## Calculated surface energy and minimum direct gap of films with (010) faces

Table 1 lists the surface energy and minimum direct gap of 11 films with (010) faces, calculated at the PBE level with VASP 6.6.1.

```
crystal,crystal structure,film,surface energy (J/m²),minimum direct gap (eV)
AlGa3As2P2(010),Cm,4.0 Å,0.523,1.9
RbAuBr3(010),C2/m,7.5 Å,0.088,1.2
Al2SbP(010),Cm,10.4 Å,0.601,0.9
TiO2(010),Pbcn,8.4 Å,0.797,2.6
Sc2TaNbO8(010),Cmmm,10.4 Å,0.448,2.0
Al2InAs3(010),Imm2,6.2 Å,0.718,0.8
NaNO2(010),Imm2,8.2 Å,0.318,1.8
Ge2SnTe3(010),Cm,4.3 Å,0.157,0.7
Zn4CdTeS4(010),R3m,8.0 Å,0.218,1.7
Cs6InAs3(010),P2_1/m,12.9 Å,0.122,0.2
Na2Au2TeSe(010),Amm2,9.3 Å,0.042,2.1
```

At 0.797 J/m², the surface energy of TiO2(010) is the highest in the table. That of Na2Au2TeSe(010), 0.042 J/m², is the lowest. In the present data, minimum direct gap and surface energy vary largely independently of each other. Separating the 3 crystals that contain aluminium from the rest gives mean surface energies of 0.614 J/m² and 0.274 J/m², respectively.